### Calculated minimum direct gap, energy above the bulk and ionisation energy for sheets that contain magnesium

Below are minimum direct gap, energy above the bulk and ionisation energy of 9 sheets that contain magnesium. All values were calculated with rev-vdW-DF2 using VASP.

| crystal | form | minimum direct gap (eV) | energy above the bulk (J/m²) | ionisation energy (eV) |
|---|---|---|---|---|
| MgIn2Se4 | single layer | 0.7 | 0.2 | 5.5 |
| Mg2Al2Se5 | single layer | 1.3 | 0.3 | 5.1 |
| MgSnO2 | 3 layers | 1.9 | 0.4 | 5.1 |
| MgZnI4 | 2 layers | 2.2 | 0.2 | 6.4 |
| MgSnP2S6 | single layer | 2.4 | 0.3 | 5.9 |
| Mg2H2O3 | single layer | 2.4 | 0.4 | 4.0 |
| MgH2O2 | single layer | 3.0 | 0.5 | 4.7 |
| Mg3ICl5 | 2 layers | 4.7 | 0.2 | 7.3 |
| MgCl2 | 4 layers | 5.6 | 0.2 | 8.2 |

- Of all entries, MgCl2 reaches the highest ionisation energy (8.2 eV), while Mg2H2O3 has the lowest (4.0 eV).
- Crystals with a higher energy above the bulk mostly have a lower ionisation energy.
- MgSnP2S6 and MgIn2Se4 go against this: MgSnP2S6 has the higher energy above the bulk (0.3 J/m² against 0.2 J/m²), yet its ionisation energy is higher, 5.9 eV against 5.5 eV.
- The 3 crystals that contain oxygen have a mean ionisation energy of 4.6 eV, the others one of 6.4 eV.